## Calculated change in volume per atom and distance to the site's neighbours for phosphorus-doped crystals that contain carbon

Using SevenNet at the SevenNet-l3i5 level, we have calculated the change in volume per atom and distance to the site's neighbours of 9 phosphorus-doped crystals that contain carbon, and the table below sets them side by side.

| crystal | crystal structure | defect | change in volume (%) | mean distance to neighbours (Å) |
|---|---|---|---|---|
| Sr2Sc2As2C | P-6m2 | P-doped, cell of 28 atoms | 5.232 | 2.627 |
| ZrTa6C7 | R-3m | P-doped, cell of 42 atoms | 1.886 | 2.478 |
| TaNb4CN4 | P-6m2 | P-doped, cell of 40 atoms | 1.885 | 2.394 |
| Ti2Nb2CN3 | I4/mmm | P-doped, cell of 32 atoms | 2.925 | 2.367 |
| TiSiC2 | P3m1 | P-doped, cell of 48 atoms | 2.418 | 2.329 |
| TiCrC2 | R-3m | P-doped, cell of 28 atoms | 3.139 | 2.248 |
| SiC | P6_3mc | P-doped, cell of 48 atoms | 2.449 | 2.176 |
| Si4GeSnC4 | Cm | P-doped, cell of 30 atoms | -0.505 | 1.853 |
| C | diamond | P-doped, cell of 32 atoms | 3.894 | 1.702 |

The change in volume per atom is largest for P-doped Sr2Sc2As2C, where it reaches 5.232 %, and smallest for P-doped Si4GeSnC4, where it comes to -0.505 %. Setting the change in volume per atom beside the distance to the site's neighbours, we see no recognizable trend in the values of this table. If we separate out the 3 crystals that contain silicon, their mean change in volume per atom comes to 1.454 %, compared with 3.160 % for the others.